**Mean nearest-neighbour distance and density of crystals of three elements: Calculated Values**

Calculated with SevenNet-0 in SevenNet, the mean nearest-neighbour distance and density of 18 crystals of three elements are collected in the table below. Unlike the other columns, the mean atomic mass follows directly from the formula.

```
crystal                    mean nearest-neighbour distance (Å)  mean atomic mass (u)  density (g/cm³)
MgGa2O4 (R3m)                                             1.96                  32.5            5.059
ZnSnO2 (I-42d)                                            2.11                  54.0            5.618
MgZnO2 (Pmn2_1)                                           1.99                  30.4            4.104
Be4S3O (P-43m)                                            1.88                  18.5            2.531
ZrCoAs (P4_2/mmc)                                         2.58                  75.0            7.201
RbCuF3 (cubic perovskite)                                 2.24                  41.2            4.829
Nb6AlGa (Pm-3)                                            2.68                  81.8            7.713
MgSnSb2 (R3m)                                             2.82                  96.6            4.482
AlCo2O4 (Imma)                                            1.93                  29.8            4.860
CoNiPd2 (P2/m)                                            2.64                  82.6           10.223
Co3NiSi8 (Pm-3m)                                          2.32                  38.3            4.916
LaScAl4 (Pmma)                                            2.88                  48.6            3.950
Pt6Si2Ge (P-6)                                            2.47                 144.4           15.678
YMnO3 (R3)                                                2.06                  38.4            5.266
LaAl3C3 (P6_3/mmc)                                        2.13                  36.6            4.520
Cd2TeSe (P-6m2)                                           2.97                 107.8            6.685
ZnGeP2 (I-42d)                                            2.37                  50.0            4.048
ZnNi4O5 (Immm)                                            2.12                  38.0            6.585
```

Of all entries, Cd2TeSe reaches the largest mean nearest-neighbour distance (2.97 Å) and Be4S3O the smallest (1.88 Å). Crystals with a higher mean atomic mass mostly have a larger mean nearest-neighbour distance as well. Compare Pt6Si2Ge with LaScAl4: the mean atomic mass is 144.4 u against 48.6 u, while the mean nearest-neighbour distance is 2.47 Å against 2.88 Å, so Pt6Si2Ge has the smaller mean nearest-neighbour distance despite the higher mean atomic mass.